The table contains 12 point defects in crystals that contain mercury together with their outward shift of the neighbours, defect formation energy and maximum shift of a host atom, which were calculated with PET-MAD-S 1.6+D3(BJ) in UPET 0.3.1.

```json
[
  {"crystal": "ZnCd2HgTe4", "crystal structure": "P3m1", "defect": "Hg-on-Cd antisite (site 2 of 2), cell of 32 atoms", "mean outward shift of neighbours (Å)": 0.009, "defect formation energy (eV)": 0.719, "max. shift of a host atom (Å)": 0.027},
  {"crystal": "ZnCd2HgS4", "crystal structure": "P3m1", "defect": "Zn vacancy, cell of 31 atoms", "mean outward shift of neighbours (Å)": -0.028, "defect formation energy (eV)": 4.062, "max. shift of a host atom (Å)": 0.229},
  {"crystal": "CuAgHgGeTe4", "crystal structure": "I-4", "defect": "Te-on-Ge antisite, cell of 32 atoms", "mean outward shift of neighbours (Å)": 0.280, "defect formation energy (eV)": 1.400, "max. shift of a host atom (Å)": 0.293},
  {"crystal": "Cd4Hg2Se5S", "crystal structure": "Cm", "defect": "Cd vacancy (site 3 of 4), cell of 35 atoms", "mean outward shift of neighbours (Å)": -0.227, "defect formation energy (eV)": 3.260, "max. shift of a host atom (Å)": 0.297},
  {"crystal": "Cd5HgTe6", "crystal structure": "P3m1", "defect": "Te-on-Cd antisite (site 5 of 5), cell of 36 atoms", "mean outward shift of neighbours (Å)": 0.161, "defect formation energy (eV)": 2.555, "max. shift of a host atom (Å)": 0.316},
  {"crystal": "ZnHgSeS", "crystal structure": "P3m1", "defect": "Hg vacancy (next to 3 S and 1 Se), cell of 31 atoms", "mean outward shift of neighbours (Å)": -0.268, "defect formation energy (eV)": 1.816, "max. shift of a host atom (Å)": 0.333},
  {"crystal": "ZnHg4Te5", "crystal structure": "R3m", "defect": "Hg vacancy (site 3 of 4), cell of 29 atoms", "mean outward shift of neighbours (Å)": -0.317, "defect formation energy (eV)": 1.375, "max. shift of a host atom (Å)": 0.340},
  {"crystal": "CdHgSeS", "crystal structure": "P3m1", "defect": "Hg vacancy, cell of 35 atoms", "mean outward shift of neighbours (Å)": -0.290, "defect formation energy (eV)": 2.039, "max. shift of a host atom (Å)": 0.349},
  {"crystal": "Hg2SeS", "crystal structure": "P-4m2", "defect": "Se vacancy, cell of 31 atoms", "mean outward shift of neighbours (Å)": -0.706, "defect formation energy (eV)": 1.950, "max. shift of a host atom (Å)": 0.706},
  {"crystal": "CdHgI4", "crystal structure": "P-4m2", "defect": "Cd vacancy, cell of 23 atoms", "mean outward shift of neighbours (Å)": -0.312, "defect formation energy (eV)": 3.349, "max. shift of a host atom (Å)": 0.919},
  {"crystal": "CdHg3Te4", "crystal structure": "R3m", "defect": "Te vacancy (site 3 of 4), cell of 31 atoms", "mean outward shift of neighbours (Å)": -0.604, "defect formation energy (eV)": 1.996, "max. shift of a host atom (Å)": 1.218},
  {"crystal": "Hg2TeSe", "crystal structure": "R3m", "defect": "Se vacancy, cell of 27 atoms", "mean outward shift of neighbours (Å)": -0.175, "defect formation energy (eV)": 1.360, "max. shift of a host atom (Å)": 2.398}
]
```

Crystals with a larger maximum shift of a host atom tended to have a smaller outward shift of the neighbours. This did not hold for the Se vacancy in Hg2TeSe and the Hg vacancy in ZnHg4Te5. The maximum shift of a host atom of the Se vacancy in Hg2TeSe was larger, 2.398 Å against 0.340 Å, yet its outward shift of the neighbours was larger, -0.175 Å against -0.317 Å.

Although the maximum shift of a host atom of the Te-on-Ge antisite in CuAgHgGeTe4 (0.293 Å) was very close to that of the Cd vacancy in Cd4Hg2Se5S (0.297 Å), the outward shift of the neighbours was clearly different: 0.280 Å for the Te-on-Ge antisite in CuAgHgGeTe4 and -0.227 Å for the Cd vacancy in Cd4Hg2Se5S. The Te-on-Ge antisite in CuAgHgGeTe4 came out with the largest outward shift of the neighbours, 0.280 Å, and the Se vacancy in Hg2SeS with the smallest outward shift of the neighbours, -0.706 Å. The defect energies were for neutral defects, with atoms exchanged with the pure elements.